# Results for crystals of three elements: density, shear modulus and Debye temperature

The table lists the density, shear modulus and Debye temperature of 7 crystals of three elements, calculated with PBE in VASP.

\begin{tabular}{lrrr}
\hline
crystal & density (g/cm³) & shear modulus (GPa) & elastic Debye temperature (K) \\
\hline
LaPt2Sn (P4/mmm) & 12.29 & 22.0 & 161.1 \\
ZnHgSe2 (P3m1) & 6.49 & 17.7 & 183.8 \\
ZnCdO2 (P3m1) & 5.95 & 26.0 & 287.3 \\
AlWBi (I4mm) & 12.27 & 83.8 & 323.0 \\
Al3BAs4 (P-43m) & 3.88 & 48.7 & 424.5 \\
IrWO4 (Cmmm) & 10.74 & 92.4 & 436.6 \\
V2Pb2O7 (Fd-3m) & 7.52 & 72.8 & 444.2 \\
\hline
\end{tabular}

Across the table the density ranges from 3.88 g/cm³ for Al3BAs4 to 12.29 g/cm³ for LaPt2Sn. Knowing the density of a crystal in this table says little about its shear modulus. Close in density (12.29 g/cm³ against 12.27 g/cm³), LaPt2Sn and AlWBi still differ clearly in shear modulus (22.0 GPa against 83.8 GPa).

With PBE, calculated volumes usually come out slightly large. The densities are correspondingly slightly low.